### Maximum shift of a host atom and gap between filled and empty levels of tellurium interstitials in crystals that contain tellurium

Here we give the maximum shift of a host atom and gap between filled and empty levels for 6 tellurium interstitials in crystals that contain tellurium. These are calculated values, obtained with PBE+D3(BJ) in GPAW.

```
crystal     crystal structure                             defect  max. shift of a host atom (Å)  gap between filled and empty levels (eV)
Te                     P3_121  Te interstitial, cell of 28 atoms                          0.976                                       0.0
Ga3InTe4                 P3m1  Te interstitial, cell of 33 atoms                          1.335                                       0.1
W2Mo2TeSe7               P3m1  Te interstitial, cell of 37 atoms                          1.844                                       0.2
Ga4TeSeS2                P3m1  Te interstitial, cell of 33 atoms                          1.496                                       0.3
W4TeSe7                  P3m1  Te interstitial, cell of 37 atoms                          1.836                                       0.5
GaTeCl                   Pnnm  Te interstitial, cell of 25 atoms                          2.038                                       1.4
```

On the whole, the larger the maximum shift of a host atom, the larger the gap between filled and empty levels. The Te interstitial in W2Mo2TeSe7 goes against the trend when set beside the Te interstitial in Ga4TeSeS2. Its maximum shift of a host atom is larger, 1.844 Å against 1.496 Å, while its gap between filled and empty levels is smaller, 0.2 eV against 0.3 eV. Of all the crystals in the table, the Te interstitial in GaTeCl has the largest gap between filled and empty levels (1.4 eV) and the Te interstitial in Te has the smallest gap between filled and empty levels (0.0 eV).